## Band gap, ionisation energy and electron affinity for a set of films with (001) faces

The table below lists the band gap, ionisation energy and electron affinity of 10 films with (001) faces, all calculated with WC in SIESTA. The crystal structures entering these calculations had been relaxed with PBEsol in a prior step.

```
crystal          crystal structure    film  band gap (eV)  ionisation energy (eV)  electron affinity (eV)
SrWO4(001)                  I4_1/a  11.8 Å            4.3                   6.887                    2.59
Al2Ga2GeO8(001)               C2/m  22.9 Å            1.4                   6.760                    5.36
TiO2(001)                 I4_1/amd  12.0 Å            1.3                   5.997                    4.66
LiNbO3(001)                   C2/c  14.7 Å            2.8                   5.939                    3.13
HfTiO4(001)                   P2/c   7.6 Å            2.3                   5.901                    3.57
TiCu4S4(001)                 I-42m  15.7 Å            1.0                   5.783                    4.81
HfGeO4(001)                   P2/c   7.4 Å            2.5                   5.530                    2.98
CaTe(001)                rock salt   9.4 Å            1.9                   4.531                    2.64
PbS(001)                 rock salt  11.8 Å            1.2                   4.387                    3.18
BaLa2HfO6(001)              P2_1/c  17.4 Å            3.4                   3.801                    0.43
```

The electron affinity ranges from 0.43 eV for BaLa2HfO6(001) to 5.36 eV for Al2Ga2GeO8(001). In most cases, a crystal with a larger electron affinity than another has a smaller band gap. An example of an exception is provided by Al2Ga2GeO8(001) and PbS(001). The electron affinity is larger for Al2Ga2GeO8(001) (5.36 eV) than for PbS(001) (3.18 eV), but the band gap is larger for Al2Ga2GeO8(001), at 1.4 eV against 1.2 eV. For the 3 entries that contain titanium, the mean electron affinity comes to 4.35 eV. The other entries average 2.90 eV. Although the electron affinity of LiNbO3(001) (3.13 eV) is close to that of PbS(001) (3.18 eV), the band gap is quite different: 2.8 eV for LiNbO3(001) against 1.2 eV for PbS(001).